Calculated Young's modulus, bulk modulus and formation energy for crystals that contain phosphorus

This table holds Young's modulus, bulk modulus and formation energy of 8 crystals that contain phosphorus. Each value is a PET-OMat-S result from UPET.

| crystal | Young's modulus (GPa) | bulk modulus (GPa) | formation energy (eV/atom) |
|---|---|---|---|
| TaWMoP3 (P3m1) | 338 | 212.34 | -0.6576 |
| Al2Ga2PN3 (Pm) | 205 | 134.06 | -0.6374 |
| BaSrIn4P4 (P-3m1) | 80 | 48.44 | -0.5979 |
| AlGaAsP (I2_12_12_1) | 108 | 70.41 | -0.4567 |
| Al4In2AsP5 (P3m1) | 99 | 70.80 | -0.4461 |
| Ga2AsP (Pmn2_1) | 107 | 66.43 | -0.3631 |
| TaCrP8 (C2) | 166 | 114.91 | -0.2795 |
| In6SbAs2P3 (Cm) | 50 | 45.23 | 0.0049 |

TaWMoP3 has the highest bulk modulus in the table, 212.34 GPa. In6SbAs2P3 has the lowest, 45.23 GPa. Young's modulus and bulk modulus tend to rise together. A higher Young's modulus usually comes with a higher bulk modulus. AlGaAsP and Al4In2AsP5 go against this. AlGaAsP has the higher Young's modulus (108 GPa against 99 GPa), yet its bulk modulus is lower: 70.41 GPa against 70.80 GPa. Split the table into the 3 crystals that contain indium and the rest. The mean bulk modulus is 54.82 GPa in the first group and 119.63 GPa in the second.